# Computed maximum zone-centre phonon frequency without LO shift and mean nearest-neighbour distance of crystals of space group P2_1/m

We calculated maximum zone-centre phonon frequency without LO shift and mean nearest-neighbour distance for 7 crystals of space group P2_1/m with r2SCAN+rVV10 in the unnamed code, and the results are collected in the table below. Mean atomic mass is listed for reference only. It comes from the formula, not from the calculations.

```
crystal	max. phonon at Γ, no LO shift (cm⁻¹)	mean atomic mass (u)	mean nearest-neighbour distance (Å)
V2O5	1100.3	26.0	1.69
MoO3	1047.8	36.0	1.76
PbSeO3	793.7	66.8	1.86
TiS3	568.6	36.0	2.25
WMoTeS3	434.0	83.9	2.45
ReWTeS3	407.4	99.0	2.44
WSnTeS3	398.0	87.7	2.50
```

The highest maximum zone-centre phonon frequency without LO shift in the table belongs to V2O5, at 1100.3 cm⁻¹, and the lowest to WSnTeS3, at 398.0 cm⁻¹. Sorting by maximum zone-centre phonon frequency without LO shift mostly sorts by mean nearest-neighbour distance in reverse: crystals with a higher maximum zone-centre phonon frequency without LO shift generally show a smaller mean nearest-neighbour distance. The trend breaks for WMoTeS3 and ReWTeS3. With 434.0 cm⁻¹ against 407.4 cm⁻¹, the maximum zone-centre phonon frequency without LO shift of WMoTeS3 is higher, while its mean nearest-neighbour distance of 2.45 Å is larger than the 2.44 Å of ReWTeS3. For maximum zone-centre phonon frequency without LO shift, the mean is 452.0 cm⁻¹ across the 4 crystals that contain sulfur and 980.6 cm⁻¹ across the others.